# Worked example: density, maximum zone-centre phonon frequency without LO shift and lattice parameter c for crystals with the rutile structure

We consider 18 crystals with the rutile structure. For each of them, density, maximum zone-centre phonon frequency without LO shift and lattice parameter c were calculated with PET-OMAD-S, using UPET.

```
crystal  density (g/cm³)  max. phonon at Γ, no LO shift (cm⁻¹)  c (Å)
SnBr2               4.36                                141.49   4.33
SrBr2               3.60                                142.77   4.64
PbBr2               5.42                                144.38   4.52
CaBr2               3.39                                205.20   4.33
RhSe2               7.19                                260.98   3.89
K2O                 2.07                                268.65   4.18
RhS2                5.41                                447.53   3.72
MgF2                3.14                                500.21   3.06
ZnF2                4.92                                501.87   3.13
NbO2                5.92                                650.17   2.88
VO2                 4.83                                689.93   2.75
RuO2                7.16                                710.96   3.10
OsO2               11.70                                727.93   3.18
WO2                10.88                                733.82   2.67
HfO2                9.41                                772.61   3.20
IrO2               11.79                                773.84   3.15
GeO2                6.15                                809.62   2.88
MgH2                1.45                               1493.27   3.01
```

Next we compare the maximum zone-centre phonon frequency without LO shift with the lattice parameter c. Crystals with a higher maximum zone-centre phonon frequency without LO shift mostly have a smaller lattice parameter c. IrO2 and NbO2 run against this tendency. Although IrO2 has the higher maximum zone-centre phonon frequency without LO shift (773.84 cm⁻¹, compared with 650.17 cm⁻¹ for NbO2), its lattice parameter c of 3.15 Å is larger than the 2.88 Å of NbO2. Likewise, HfO2 does not follow the tendency when set beside MgF2. Its maximum zone-centre phonon frequency without LO shift of 772.61 cm⁻¹ is higher than the 500.21 cm⁻¹ of MgF2. Its lattice parameter c of 3.20 Å is nevertheless larger than the 3.06 Å of MgF2.